For 11 crystals of space group P4/mbm, the longitudinal speed of sound and elastic constant C33 were calculated with PET-OMAD-S, using UPET, and are listed below.

| crystal | longitudinal speed of sound (km/s) | C33 (GPa) |
|---|---|---|
| Li2Cd5 | 2.93 | 78.92 |
| LiLa2Rh2 | 3.56 | 118.99 |
| Li2Ga5 | 3.74 | 81.31 |
| Li2Ge5 | 4.22 | 119.97 |
| Ta3Ga2 | 4.79 | 272.44 |
| Zr2TaGe2 | 5.05 | 182.22 |
| Ta3B2 | 5.55 | 418.06 |
| Nb3C2 | 7.18 | 429.13 |
| LaB2C2 | 7.54 | 197.36 |
| YB2C2 | 8.98 | 228.33 |
| ScB2C2 | 10.11 | 225.86 |

The elastic constant C33 is highest for Nb3C2, at 429.13 GPa, and lowest for Li2Cd5, at 78.92 GPa. In most cases, a higher longitudinal speed of sound goes with a higher elastic constant C33. LaB2C2 and Ta3Ga2 depart from this tendency. The longitudinal speed of sound of LaB2C2 is higher (7.54 km/s against 4.79 km/s), but its elastic constant C33 is lower (197.36 GPa against 272.44 GPa). In ScB2C2 225.86 GPa, YB2C2 228.33 GPa, LaB2C2 197.36 GPa, only one element changes, down its group, and the elastic constant C33 changes direction along the way. A mean elastic constant C33 of 99.80 GPa is found for the 4 crystals that contain lithium, compared with 279.06 GPa for the rest.